## Computed formation energy, minimum direct gap and density of crystals that contain silicon

For 11 crystals that contain silicon, the formation energy, minimum direct gap and density listed in the table are results of calculations carried out with Quantum ESPRESSO at the PBE level.

```
crystal            formation energy (eV/atom)  minimum direct gap (eV)  density (g/cm³)
SiC3 (P6_3mc)                            0.43                     3.45            3.252
SiSnC2 (P3m1)                            0.43                     1.88            5.285
Si4Ge5Sn (I-4m2)                         0.06                     0.27            4.219
Si3Ge (R3)                               0.02                     0.64            3.079
Si5Ge (P3m1)                             0.01                     1.34            2.818
Ge2SiN4 (R3m)                           −0.22                     1.91            5.651
Ti5SiN8 (I-4)                           −1.19                     1.28            3.650
SiGeO4 (P2_1/c)                         −2.08                     2.69            5.137
SiO2 (C222_1)                           −2.77                     5.57            2.126
Zr2TiSiO8 (Cmm2)                        −3.00                     2.21            4.820
HfSiO4 (I4_1/amd)                       −3.19                     5.74            6.770
```

Across the table, the minimum direct gap and the density appear largely unrelated. At one end of the range of densities stands HfSiO4 with 6.770 g/cm³, at the other SiO2 with 2.126 g/cm³.

PBE usually gives volumes slightly larger than measured ones, and hence densities that are slightly too low.